**Results for crystals that contain tungsten: elastic constant C13 and longitudinal speed of sound**

We look at 14 crystals that contain tungsten in this table. The elastic constant C13 and longitudinal speed of sound were calculated with r2SCAN, using the unnamed code.

| crystal | structure | C13 (GPa) | longitudinal speed of sound (km/s) |
|---|---|---|---|
| Nb3W | P4/mmm | 152.3 | 4.74 |
| NbW2C3 | P-6m2 | 156.4 | 7.14 |
| TiWC2 | P4/mmm | 119.8 | 7.86 |
| ReW3 | P4_2/mmc | 189.6 | 5.16 |
| WSiAs | P4/nmm | 127.1 | 5.33 |
| Cu4W | I4/m | 160.6 | 4.56 |
| TaWSi2Ge2 | P4/mmm | 95.5 | 6.19 |
| NiW | P4/mmm | 215.5 | 5.24 |
| CaWO4 | I4_1/a | 48.5 | 4.71 |
| VW2N3 | P-6m2 | 228.4 | 7.11 |
| Ta2WCN2 | P3m1 | 156.0 | 6.86 |
| WMoSi2Ge2 | P4mm | 90.0 | 6.85 |
| ZrVWC2 | R3m | 152.2 | 6.73 |
| WPbO4 | I4_1/amd | 51.5 | 3.58 |

The highest longitudinal speed of sound belongs to TiWC2 (7.86 km/s). The lowest longitudinal speed of sound belongs to WPbO4 (3.58 km/s). The longitudinal speed of sound and the elastic constant C13 do not follow each other in any clear way in this set. A similar longitudinal speed of sound does not mean a similar elastic constant C13. Nb3W and CaWO4 show this: 4.74 km/s and 4.71 km/s for the longitudinal speed of sound, but 152.3 GPa and 48.5 GPa for the elastic constant C13.